We report the effective hole mass and band gap of 7 crystals that contain gallium, calculated at the PBE+D4 level with VASP 6.6.1. Crystal structures were relaxed beforehand with PBE+D3(BJ). With PBE+D4, calculated band gaps tend to fall below measured values.

```
crystal,structure,hole mass (mₑ),band gap (eV)
Ga3InS4,P3m1,0.374,1.28
Ga3InSe3S,P3m1,0.206,0.57
Ga2In2Se3S,P3m1,0.190,0.57
Ga3InSe4,P3m1,0.182,0.61
GaIn3Se3S,Cm,0.175,0.51
Ga4TeSe3,P3m1,0.145,0.43
Ga2TeSe,P3m1,0.113,0.31
```

We find the smallest effective hole mass for Ga2TeSe, 0.113 mₑ, and the largest for Ga3InS4, 0.374 mₑ. A larger effective hole mass mostly goes with a larger band gap, though not in every case. Compared with Ga3InSe4, Ga3InSe3S has a larger effective hole mass (0.206 mₑ versus 0.182 mₑ) and yet a smaller band gap (0.57 eV versus 0.61 eV).